# Point defects in crystals that contain aluminium compared by gap between filled and empty levels and defect formation energy

Below are the gap between filled and empty levels and defect formation energy of 7 point defects in crystals that contain aluminium, all calculated in GPAW at the PBE level.

```json
[
  {"crystal": "AlGaIn2As4", "crystal structure": "P-42m", "defect": "Al-on-In antisite, cell of 32 atoms", "gap between filled and empty levels (eV)": 0.12, "defect formation energy (eV)": -0.46},
  {"crystal": "AlIn2As3", "crystal structure": "I-4m2", "defect": "Al-on-In antisite, cell of 30 atoms", "gap between filled and empty levels (eV)": 0.18, "defect formation energy (eV)": -0.43},
  {"crystal": "AlInSbP", "crystal structure": "Pmm2", "defect": "Al-on-In antisite, cell of 32 atoms", "gap between filled and empty levels (eV)": 0.20, "defect formation energy (eV)": -0.36},
  {"crystal": "AlGa2As3", "crystal structure": "I-4m2", "defect": "Al-on-Ga antisite, cell of 54 atoms", "gap between filled and empty levels (eV)": 0.67, "defect formation energy (eV)": -0.28},
  {"crystal": "AlInSbAs", "crystal structure": "Pmm2", "defect": "Sb-on-Al antisite, cell of 32 atoms", "gap between filled and empty levels (eV)": 0.00, "defect formation energy (eV)": 1.56},
  {"crystal": "Al3InP4", "crystal structure": "P3m1", "defect": "P interstitial, cell of 33 atoms", "gap between filled and empty levels (eV)": 0.00, "defect formation energy (eV)": 2.95},
  {"crystal": "Hf2VAlO8", "crystal structure": "I-4", "defect": "V-on-Hf antisite (site 1 of 2), cell of 24 atoms", "gap between filled and empty levels (eV)": 0.24, "defect formation energy (eV)": 5.01}
]
```

The highest defect formation energy belongs to the V-on-Hf antisite in Hf2VAlO8 (5.01 eV), the lowest to the Al-on-In antisite in AlGaIn2As4 (-0.46 eV). In this table, defect formation energy and gap between filled and empty levels show no clear relation. For the 4 crystals that contain arsenic, the defect formation energy averages 0.10 eV. For the others it averages 2.53 eV.